# Crystals of space group P-43m: effective hole mass, effective electron mass and volume per atom

The following table collects the calculated effective hole mass, effective electron mass and volume per atom of 7 crystals of space group P-43m. The calculations were carried out in VASP 6.6.1 at the rSCAN level. Mean atomic masses are included for reference. They are fixed by the formula and are not calculated quantities.

| crystal | hole mass (mₑ) | mean atomic mass (u) | electron mass (mₑ) | volume per atom (Å³) |
|---|---|---|---|---|
| LiPF4 | 5.66 | 19.0 | 2.0 | 13.1 |
| GaB3P4 | 0.24 | 28.3 | 0.3 | 13.6 |
| Ti4PdPt3Si4 | 0.75 | 83.0 | 0.5 | 16.8 |
| Ta4Fe4Bi3Sb | 0.93 | 141.3 | 0.4 | 18.1 |
| Ti4PdPt3Sn4 | 0.75 | 113.2 | 1.3 | 19.7 |
| Al4SbAs3 | 0.23 | 56.8 | 0.2 | 24.4 |
| Al4Sb3As | 0.20 | 68.5 | 0.2 | 27.8 |

The effective hole mass and the volume per atom tend to move in opposite directions across the table. An exception is Ta4Fe4Bi3Sb compared with GaB3P4. Although Ta4Fe4Bi3Sb has the larger effective hole mass, 0.93 mₑ against 0.24 mₑ, its volume per atom of 18.1 Å³ is larger than the 13.6 Å³ of GaB3P4.